## Tin-doped crystals and their calculated distance to the site's neighbours, change in volume per atom and substitution energy

We used MACE with MACE-MPA-0 to calculate the distance to the site's neighbours, change in volume per atom and substitution energy of 11 tin-doped crystals, and the table summarizes what came out.

| crystal | crystal structure | defect | mean distance to neighbours (Å) | change in volume (%) | substitution energy (eV) |
|---|---|---|---|---|---|
| VMoN2 | P-6m2 | Sn-doped, cell of 32 atoms | 2.259 | 1.56 | 4.2 |
| AlAgTe2 | I-42d | Sn-doped, cell of 32 atoms | 2.729 | 0.13 | 1.5 |
| MgGa2O4 | Imma | Sn-doped, cell of 56 atoms | 2.002 | 1.57 | 1.5 |
| AlP | wurtzite | Sn-doped, cell of 36 atoms | 2.528 | 0.95 | 1.3 |
| AlInAs2 | P-4m2 | Sn-doped, cell of 32 atoms | 2.710 | 1.56 | 1.3 |
| Al2Ru | P4/mmm | Sn-doped, cell of 24 atoms | 2.849 | 1.76 | 1.0 |
| Al2Cu | CdI2 type | Sn-doped, cell of 27 atoms | 2.906 | 3.21 | 0.8 |
| Sc5InN6 | P-3m1 | Sn-doped, cell of 48 atoms | 2.244 | -0.34 | 0.5 |
| IrGe4 | P3_121 | Sn-doped, cell of 30 atoms | 2.721 | 1.40 | 0.2 |
| BaSi2 | P4_132 | Sn-doped, cell of 24 atoms | 2.678 | 2.79 | 0.0 |
| InAs | rock salt | Sn-doped, cell of 32 atoms | 2.837 | 0.06 | -0.1 |

Sn-doped Al2Cu stands out with the largest change in volume per atom, 3.21 %, whereas the smallest value, -0.34 %, is found for Sn-doped Sc5InN6. Sorting the crystals by change in volume per atom gives no clear ordering of the distance to the site's neighbours. The mean change in volume per atom is 0.43 % among the 3 crystals that contain indium and 1.67 % among those that do not.